Below you'll find 6 crystals of space group P2/m with their Debye temperature and minimum optical phonon frequency. These are calculated values. The method was PBEsol, run in the unnamed plane-wave code.

\begin{tabular}{lrr}
\hline
crystal & elastic Debye temperature (K) & min. optical phonon at Γ (cm⁻¹) \\
\hline
BaSrMg4Sb4 & 258 & 65 \\
SrCaMg4Sb4 & 277 & 62 \\
NaScZn4N4 & 558 & -78 \\
LaVMo2 & 222 & 57 \\
ZrHf3O8 & 498 & 77 \\
TaWMo2 & 385 & 146 \\
\hline
\end{tabular}

In this set, the Debye temperature doesn't follow the minimum optical phonon frequency in any clear direction.

Please read the negative entries in the phonon table as imaginary frequencies. Each of them shows that the structure is not stable in this form.